### Computed mean nearest-neighbour distance and formation energy for crystals of three elements

For 15 crystals of three elements, the mean nearest-neighbour distance and formation energy have been calculated with PBE, using Quantum ESPRESSO. The results are collected in the table below.

| crystal | mean nearest-neighbour distance (Å) | formation energy (eV/atom) |
|---|---|---|
| CaNbO3 (cubic perovskite) | 2.1776 | −2.7343 |
| TiRuO3 (R-3) | 2.0047 | −1.8420 |
| Na3LiI4 (P-43m) | 2.9232 | −1.3255 |
| HfTiS4 (I-4m2) | 2.4461 | −1.2873 |
| ScRuP (P-62m) | 2.5326 | −1.1999 |
| MgSn7O8 (R3m) | 2.1751 | −1.1257 |
| NbFeB (P-62m) | 2.2733 | −0.5634 |
| CuIrO3 (R-3c) | 1.9156 | −0.5532 |
| Al4AuPd (R-3m) | 2.5658 | −0.5235 |
| Co3NiSi8 (Pmmm) | 2.3118 | −0.4472 |
| Mn3GaN (Pm-3m) | 2.0434 | −0.2975 |
| Na4Tl3Hg (P-4m2) | 3.2686 | −0.1568 |
| InCuAg (P3m1) | 2.7485 | 0.0949 |
| RuWN2 (P6_3/mmc) | 2.1525 | 0.1330 |
| Mn3GaP (Pm-3m) | 2.3785 | 0.1862 |

The values of mean nearest-neighbour distance and formation energy do not appear to be related in any systematic way here. At the upper end of the range, Na4Tl3Hg reaches a mean nearest-neighbour distance of 3.2686 Å. At the lower end stands CuIrO3, with 1.9156 Å. An almost identical mean nearest-neighbour distance, 2.0047 Å for TiRuO3 and 2.0434 Å for Mn3GaN, does not lead to a similar formation energy. The values are −1.8420 eV/atom and −0.2975 eV/atom.